### Table of effective electron mass and band gap for crystals of three elements

For 6 crystals of three elements, we calculated the effective electron mass and band gap with rev-vdW-DF2 in Quantum ESPRESSO 7.5, and the results are gathered in the table below. Unlike the other columns, the mean atomic mass needs no calculation of the crystal. The formula fixes it.

| crystal | structure | mean atomic mass (u) | electron mass (mₑ) | band gap (eV) |
|---|---|---|---|---|
| Ga2PCl | R3m | 51.5 | 0.217 | 1.63 |
| ZnSnO2 | Aem2 | 54.0 | 0.637 | 1.72 |
| Mo2TeSe3 | P3m1 | 92.7 | 0.558 | 0.65 |
| PdPt3S8 | R-3m | 79.0 | 0.347 | 0.35 |
| SrSn3O4 | Cm | 63.5 | 0.681 | 0.84 |
| W2Te3S | Cm | 130.4 | 0.600 | 0.81 |

There is a general tendency for the band gap to be smaller in crystals whose mean atomic mass is higher. Compare W2Te3S with PdPt3S8. Although the mean atomic mass of W2Te3S (130.4 u) is higher than that of PdPt3S8 (79.0 u), the band gap of W2Te3S (0.81 eV) is larger than that of PdPt3S8 (0.35 eV). The band gap ranges from 0.35 eV for PdPt3S8 up to 1.72 eV for ZnSnO2.